The longitudinal speed of sound, formation energy and maximum zone-centre phonon frequency without LO shift of 11 crystals of three elements are given in the table below. None of these values is measured: each was calculated with PET-MAD-S 1.6 in UPET.

```
crystal   structure  longitudinal speed of sound (km/s)  formation energy (eV/atom)  max. phonon at Γ, no LO shift (cm⁻¹)
Cs4RbF5        C2/m                                 3.0                     -2.8798                                 211.9
Zr2CN        P4/mmm                                 7.9                     -1.5712                                 476.2
Hf2AsP     P6_3/mmc                                 4.9                     -1.3482                                 388.8
Mg3Te2Se      I-4m2                                 4.0                     -1.1977                                 305.1
SrPdP      P6_3/mmc                                 4.6                     -1.1250                                 283.1
LiIn2Pt     Heusler                                 3.6                     -0.5938                                 301.6
Ga5As4P       I-4m2                                 4.9                     -0.4541                                 348.9
Ti2NbGe6       C222                                 5.7                     -0.3722                                 280.1
PdIrGe       P4/nmm                                 4.2                     -0.2818                                 297.2
Hg5SeS4       I-4m2                                 3.0                     -0.2304                                 249.8
Hg5TeS4       I-4m2                                 3.0                     -0.2074                                 248.3
```

In most cases a higher longitudinal speed of sound goes with a higher maximum zone-centre phonon frequency without LO shift. Ti2NbGe6 goes against this. Its longitudinal speed of sound is higher than that of Mg3Te2Se (5.7 km/s against 4.0 km/s), yet its maximum zone-centre phonon frequency without LO shift is lower (280.1 cm⁻¹ against 305.1 cm⁻¹). A further exception is found with SrPdP and LiIn2Pt. Here SrPdP has the higher longitudinal speed of sound (4.6 km/s against 3.6 km/s), yet its maximum zone-centre phonon frequency without LO shift is lower than that of LiIn2Pt (283.1 cm⁻¹ against 301.6 cm⁻¹).